The maximum gap near the Fermi level, change in volume per atom, substitution energy and maximum atomic spin moment shown in the table for 7 arsenic-doped crystals are not measured but computed, using PBE as implemented in VASP.

```
crystal  crystal structure                                                                 defect  max. gap near the Fermi level (eV)  change in volume (%)  substitution energy (eV)  max. spin moment of an atom (μB)
HfSiC2                P3m1                                             As-doped, cell of 32 atoms                                 0.5                   3.9                      2.92                             0.128
LiPSe2                  Cc    As-doped, +2.4% biaxial strain in the (100) plane, cell of 32 atoms                                 0.5                   0.3                      1.10                             0.184
ZrTi3O8               C222                                             As-doped, cell of 36 atoms                                 0.6                   5.8                      7.08                             0.327
MgZnSeS               Pmm2                                             As-doped, cell of 32 atoms                                 1.1                   0.2                      2.39                             0.300
MgTe                Cmc2_1  As-doped, +1.5% biaxial strain in the (10-10) plane, cell of 32 atoms                                 1.9                  -1.5                      2.05                             0.246
Y2O3                 P-3m1     As-doped, +1% biaxial strain in the (0001) plane, cell of 30 atoms                                 2.3                   3.6                      6.53                             0.328
CaS            zinc blende                                             As-doped, cell of 32 atoms                                 2.4                   1.3                      3.50                             0.325
```

The table suggests that the change in volume per atom follows the substitution energy in the same direction, so that a higher substitution energy generally goes along with a larger change in volume per atom. A counterexample is provided by As-doped MgZnSeS, whose substitution energy of 2.39 eV is higher than the 1.10 eV of As-doped LiPSe2, while its change in volume per atom (0.2 %) is nevertheless smaller than the 0.3 % of As-doped LiPSe2. Of all the crystals in the table, As-doped ZrTi3O8 has the highest substitution energy, at 7.08 eV, whereas As-doped LiPSe2 has the lowest substitution energy, at 1.10 eV. Each defect here is neutral, and its energy is calculated for atoms exchanged with the pure elements.